For this part of the work we calculated the band gaps of 8 crystals of space group R-3c that contain oxygen, using PBEsol as implemented in VASP 6.6.1, and the results are collected in the table below. All calculations start from structures that had previously been relaxed with PBE. The column for mean atomic mass is derived from the formulas alone and required no calculation.

```
crystal  band gap (eV)  mean atomic mass (u)
AlBO3            5.710                    17
ScBO3            4.110                    21
GaBO3            3.737                    26
Sc2O3            4.116                    28
LiNbO3           2.361                    30
InBO3            2.591                    35
Rh2O3            0.502                    51
LiBiO3           0.541                    53
```

As the mean atomic mass becomes higher, the band gap generally becomes smaller, though a few crystals may depart from this pattern. This tendency does not hold everywhere. Sc2O3 has a higher mean atomic mass than ScBO3 (28 u against 21 u), yet its band gap of 4.116 eV is larger than the 4.110 eV of ScBO3.

As is usual for PBEsol, the calculated band gaps are expected to be smaller than those found by measurement.